For 9 point defects in crystals that contain phosphorus, the table gives defect formation energy and maximum gap near the Fermi level as calculated with PBE in Quantum ESPRESSO 7.5.

```
crystal      crystal structure                                                                defect  defect formation energy (eV)  max. gap near the Fermi level (eV)
Al2AsP                   P-4m2                                    As-on-P antisite, cell of 32 atoms                          0.28                                1.29
Al5Ga2As5P2                R3m                      P-on-As antisite (site 4 of 5), cell of 42 atoms                         -0.26                                1.15
AlGaIn2P4                 Pmm2                                   In-on-Ga antisite, cell of 32 atoms                          0.34                                1.21
Al2GaIn2P5                  Cm                     In-on-Al antisite (site 1 of 2), cell of 30 atoms                          0.82                                1.40
NaSrIn3P4                P-43m                                     In interstitial, cell of 37 atoms                          0.91                                0.25
GaAlP2                     R3m                                     Ga interstitial, cell of 29 atoms                          3.50                                0.80
LiPSe2                      Cc  P vacancy, +2.4% biaxial strain in the (100) plane, cell of 31 atoms                          0.99                                0.38
AlGa2P3                   P3m1                     Al-on-Ga antisite (site 1 of 2), cell of 54 atoms                         -0.41                                1.64
AlInAsP                    R3m                                     Al interstitial, cell of 29 atoms                          2.76                                0.50
```

At the top of the range, the Al-on-Ga antisite in AlGa2P3 reaches a maximum gap near the Fermi level of 1.64 eV. At the bottom stands the In interstitial in NaSrIn3P4 with 0.25 eV. Crystals with a larger maximum gap near the Fermi level mostly have a lower defect formation energy, though not without exceptions. Against the trend, the defect formation energy of the In-on-Al antisite in Al2GaIn2P5 (0.82 eV) is higher than that of the P-on-As antisite in Al5Ga2As5P2 (-0.26 eV), even though the maximum gap near the Fermi level of the In-on-Al antisite in Al2GaIn2P5 is larger, 1.40 eV against 1.15 eV. Comparing the Ga interstitial in GaAlP2 with the In interstitial in NaSrIn3P4 gives a further exception: the maximum gap near the Fermi level is larger for the Ga interstitial in GaAlP2 (0.80 eV) than for the In interstitial in NaSrIn3P4 (0.25 eV), but the defect formation energy is higher for the Ga interstitial in GaAlP2 (3.50 eV) than for the In interstitial in NaSrIn3P4 (0.91 eV). Taking the 5 crystals that contain gallium as one group, their mean maximum gap near the Fermi level is 1.24 eV, against 0.60 eV for the rest.

For these energies, the defects are neutral and the pure elements serve as the source and sink of atoms.